### Antimony-doped crystals: maximum gap near the Fermi level and maximum atomic spin moment

The table below lists the maximum gap near the Fermi level and maximum atomic spin moment of 15 antimony-doped crystals, all of which I calculated with r2SCAN in VASP 6.6.1. Before these calculations I relaxed the crystal structures with a different method, PBEsol.

```
crystal      crystal structure                             defect  max. gap near the Fermi level (eV)  max. spin moment of an atom (μB)
Sn3Se5S                      –  Sb-doped, sheet, cell of 27 atoms                                0.34                              0.18
Ni2SiO4                 spinel         Sb-doped, cell of 28 atoms                                0.38                              1.64
Zn2Cd3Se2S3                 Cm         Sb-doped, cell of 30 atoms                                0.80                              0.24
Li2CoCl4                  Cmmm         Sb-doped, cell of 28 atoms                                0.99                              2.41
Si2GeN4                     Cc         Sb-doped, cell of 28 atoms                                1.58                              0.20
Be3CdSe3S                  R3m         Sb-doped, cell of 32 atoms                                1.72                              0.25
Si3N4                    I-43d         Sb-doped, cell of 28 atoms                                1.75                              0.19
HfTiO4                  Pmn2_1         Sb-doped, cell of 24 atoms                                2.08                              0.24
Mg6TeSe3S2                P3m1         Sb-doped, cell of 36 atoms                                2.38                              0.21
Cs2PtH6                  Fm-3m         Sb-doped, cell of 36 atoms                                2.68                              0.17
ZrHfGe2O8                I-4m2         Sb-doped, cell of 36 atoms                                2.76                              0.20
Si3GeO8                    P-4         Sb-doped, cell of 24 atoms                                2.77                              0.22
Zr2SiGeO8                P-4m2         Sb-doped, cell of 24 atoms                                2.82                              0.23
KMgF3         cubic perovskite         Sb-doped, cell of 35 atoms                                3.00                              0.34
SiO2                        P1         Sb-doped, cell of 48 atoms                                3.42                              0.25
```

In this table the maximum atomic spin moment and the maximum gap near the Fermi level show no clear relation. Of the crystals listed, Sb-doped Li2CoCl4 has the largest maximum atomic spin moment, 2.41 μB, and Sb-doped Cs2PtH6 the smallest, 0.17 μB.